Calculated values: lattice parameter a, lattice parameter b and density of crystals of space group Pmmn that contain selenium

This table covers 11 crystals of space group Pmmn that contain selenium. For each it gives lattice parameter a, lattice parameter b and density, as calculated with MACE-MPA-0 using MACE.

| crystal | a (Å) | b (Å) | density (g/cm³) |
|---|---|---|---|
| Pb2SeS | 4.330 | 6.1315 | 7.6 |
| Sn2SeS | 4.204 | 5.9637 | 5.5 |
| NaSbSe2 | 4.167 | 5.8445 | 4.8 |
| LiSbSe2 | 4.062 | 5.7062 | 5.0 |
| Hg2SeS | 4.029 | 5.7167 | 9.1 |
| Cd2SeS | 3.970 | 5.6338 | 6.3 |
| Ge2SeS | 3.877 | 5.6015 | 4.8 |
| Mg2SeS | 3.782 | 5.3783 | 3.4 |
| ZrTiSe4 | 3.723 | 5.2570 | 4.2 |
| Zn2SeS | 3.683 | 5.2496 | 5.6 |
| AlInSe2 | 3.628 | 5.6371 | 5.0 |

Where the lattice parameter b is larger, the lattice parameter a is mostly larger as well. Compare AlInSe2 and Mg2SeS. The lattice parameter b is larger for AlInSe2 (5.6371 Å) than for Mg2SeS (5.3783 Å). The lattice parameter a is smaller for AlInSe2 (3.628 Å) than for Mg2SeS (3.782 Å). The lattice parameter a ranges from 3.628 Å for AlInSe2 to 4.330 Å for Pb2SeS.